# A comparison of transverse speed of sound and elastic constant C12 among crystals of space group Pm-3m

Using PET-MAD-S 1.6 calculations run in UPET 0.3.1, the transverse speed of sound and elastic constant C12 were determined for 13 crystals of space group Pm-3m. The results are shown below.

| crystal | transverse speed of sound (km/s) | C12 (GPa) |
|---|---|---|
| Li3TlTe3 | 1.654 | 13 |
| YB6 | 5.013 | 25 |
| KB6 | 6.276 | 28 |
| La3AlC | 2.780 | 34 |
| La3PbC | 2.301 | 36 |
| Sc3PbC | 3.318 | 38 |
| Sc3InC | 4.193 | 40 |
| Ba3CdF8 | 2.031 | 46 |
| Hf4C3N | 3.700 | 74 |
| Ta3NbC4 | 3.274 | 77 |
| Zr4C3N | 4.914 | 84 |
| Ti4C3N | 6.041 | 117 |
| In4CN3 | 3.298 | 127 |

Among all entries, the highest elastic constant C12 is found for In4CN3 and the lowest elastic constant C12 for Li3TlTe3, with values of 127 GPa and 13 GPa respectively. Within this set, the transverse speed of sound of a crystal gives little indication of its elastic constant C12. For the 4 crystals that contain nitrogen, the elastic constant C12 averages 100 GPa. The remaining entries average 37 GPa.